**Results for crystals that contain silicon: densities of states near the Fermi level**

Below are 11 crystals that contain silicon with their densities of states near the Fermi level. The values come from calculations with RPBE, run in GPAW. The structures were not relaxed with the method used here. They were relaxed with PBE first. The mean atomic mass comes from the chemical formula, not from the calculations.

| crystal | structure | DOS within 0.2 eV of the Fermi level (states/eV per atom) | mean atomic mass (u) |
|---|---|---|---|
| Fe2Co4SiPb | R-3m | 0.62 | 72.84 |
| TiSiGe | F222 | 0.37 | 49.53 |
| VMo2Si6 | Fmmm | 0.35 | 45.71 |
| Ni2Pt2SiGe3 | Pm | 0.32 | 94.19 |
| CaAu2Si2 | I4/mmm | 0.29 | 98.04 |
| Co2PdSi6 | Immm | 0.28 | 43.64 |
| PdPtSi2 | Pmn2_1 | 0.27 | 89.42 |
| NiSi | Pnma | 0.26 | 43.39 |
| YAu2Si2 | I4/mmm | 0.24 | 107.80 |
| NiIrSi2 | Pmn2_1 | 0.18 | 76.77 |
| SiGe2Sn | P-4m2 | 0.02 | 73.01 |

In this table, the mean atomic mass does not clearly track the density of states near the Fermi level. Of these crystals, Fe2Co4SiPb has the highest density of states near the Fermi level, at 0.62 states/eV per atom. SiGe2Sn has the lowest density of states near the Fermi level, at 0.02 states/eV per atom.